## Effective electron mass, band gap and density of crystals of three elements

We calculated the effective electron mass, band gap and density of 13 crystals of three elements. The method was SCAN, and the program was VASP 6.6.1. Unlike the other columns, the mean atomic mass follows directly from the formula.

| crystal | structure | electron mass (mₑ) | band gap (eV) | mean atomic mass (u) | density (g/cm³) |
|---|---|---|---|---|---|
| Cs6Br4O | R-3c | 0.39 | 2.242 | 103.0 | 3.98 |
| RbBiO2 | R-3m | 0.34 | 0.935 | 81.6 | 7.32 |
| HfSn3O8 | P-42m | 0.25 | 2.435 | 55.2 | 8.22 |
| CaMg2Se3 | P-3m1 | 0.41 | 2.877 | 54.3 | 4.07 |
| ScInN2 | P4/mmm | 0.13 | 0.904 | 46.9 | 6.48 |
| ZnSnO3 | C2/m | 0.24 | 1.942 | 46.4 | 6.10 |
| Al4InP5 | R3m | 0.34 | 1.403 | 37.8 | 2.93 |
| MgZn3O4 | Amm2 | 0.25 | 1.706 | 35.6 | 4.81 |
| SnSiO4 | I4_1md | 0.30 | 3.216 | 35.1 | 5.87 |
| Al3InN4 | Cm | 0.26 | 2.740 | 31.5 | 4.52 |
| MgZnO2 | P-4m2 | 0.29 | 2.463 | 30.4 | 4.30 |
| CaTiO3 | Amm2 | 0.71 | 2.589 | 27.2 | 3.92 |
| Al3BN4 | Cm | 0.44 | 4.529 | 18.5 | 3.32 |

The effective electron mass and the density tend to move in opposite ways. A larger effective electron mass usually comes with a lower density. Compare RbBiO2 and MgZn3O4: effective electron mass 0.34 mₑ and 0.25 mₑ, density 7.32 g/cm³ and 4.81 g/cm³. Here the crystal with the larger effective electron mass has the higher density, against the trend. The effective electron mass is largest for CaTiO3 (0.71 mₑ) and smallest for ScInN2 (0.13 mₑ).